We compute the bulk modulus, transverse speed of sound and minimum direct gap of 7 crystals that contain lead with PBEsol, using VASP, and collect the results in the table.

```
crystal            bulk modulus (GPa)  transverse speed of sound (km/s)  minimum direct gap (eV)
Si2GePbO8 (C2/m)                  231                              4.29                    1.286
SiGe2PbO8 (Cmmm)                  209                              3.93                    0.713
TaAlPb2O6 (Fm-3m)                 188                              3.14                    2.617
SrHf2PbO6 (Fm-3m)                 179                              3.30                    3.184
La2SnPbO6 (R-3)                    93                              2.37                    2.857
Mg3PbSe2S2 (Cmmm)                  66                              2.75                    2.036
Cs2CdPbF6 (Fm-3m)                  54                              1.87                    4.334
```

At 4.334 eV, the minimum direct gap of Cs2CdPbF6 exceeds that of every other crystal here, and at 0.713 eV, the minimum direct gap of SiGe2PbO8 falls below all the rest. Crystals with a higher bulk modulus mostly have a smaller minimum direct gap. One exception involves SrHf2PbO6 and Mg3PbSe2S2. The bulk modulus of SrHf2PbO6 is higher (179 GPa against 66 GPa), but its minimum direct gap is larger (3.184 eV against 2.036 eV).